Crystals that contain carbon, calculated formation energy, density and volume per atom

The following table gives formation energy, density and volume per atom for 18 crystals that contain carbon. These are calculated values, obtained with VASP at the PBE level. Unlike the other columns, the mean atomic mass is fixed by the formula and not calculated.

| crystal | structure | formation energy (eV/atom) | density (g/cm³) | mean atomic mass (u) | volume per atom (Å³) |
|---|---|---|---|---|---|
| Si3C2 | Cm | 0.427 | 3.0 | 21.66 | 11.973 |
| YC6 | Pm-3m | 1.998 | 4.1 | 23.00 | 9.348 |
| InC6 | P6/mmm | 0.043 | 2.8 | 26.70 | 16.057 |
| GePbC14 | Imm2 | 1.157 | 5.7 | 28.00 | 8.213 |
| Ti2CN | Imm2 | −0.797 | 4.9 | 30.44 | 10.320 |
| Zr2TiC3 | P-3m1 | −0.863 | 6.1 | 44.39 | 12.124 |
| Mn6AlGaC2 | Fm-3m | −0.202 | 6.8 | 45.04 | 11.008 |
| Ag4SiCO6 | C2 | −0.903 | 4.8 | 47.30 | 16.227 |
| Ge2C | Fd-3m | 0.851 | 5.8 | 52.42 | 15.057 |
| TaV2CN2 | Amm2 | −0.810 | 9.3 | 53.81 | 9.657 |
| Si10GeSn8C | P1 | 0.213 | 4.4 | 65.76 | 24.686 |
| Ir2B3C | Pmn2_1 | 0.112 | 11.6 | 71.48 | 10.230 |
| Ru4Ge3C | R3 | 0.054 | 9.4 | 79.27 | 13.932 |
| TaNbCS | Imm2 | −0.681 | 9.8 | 79.48 | 13.488 |
| HfNbWC3 | P3m1 | −0.514 | 12.0 | 81.88 | 11.344 |
| TaGeSnC | Pmm2 | 0.553 | 8.0 | 96.08 | 20.037 |
| HfWCN | P3m1 | −0.612 | 14.3 | 97.09 | 11.307 |
| TaWC2 | Fd-3m | −0.211 | 14.9 | 97.20 | 10.857 |

There is a general tendency for the mean atomic mass to be higher where the density is higher. This does not hold for every pair. Zr2TiC3 has the higher density (6.1 g/cm³ against 4.4 g/cm³ for Si10GeSn8C), yet its mean atomic mass is lower: 44.39 u against 65.76 u. Si10GeSn8C has heavier atoms than Zr2TiC3 yet the lower density. This is due to its larger volume per atom, 24.686 Å³ as opposed to 12.124 Å³.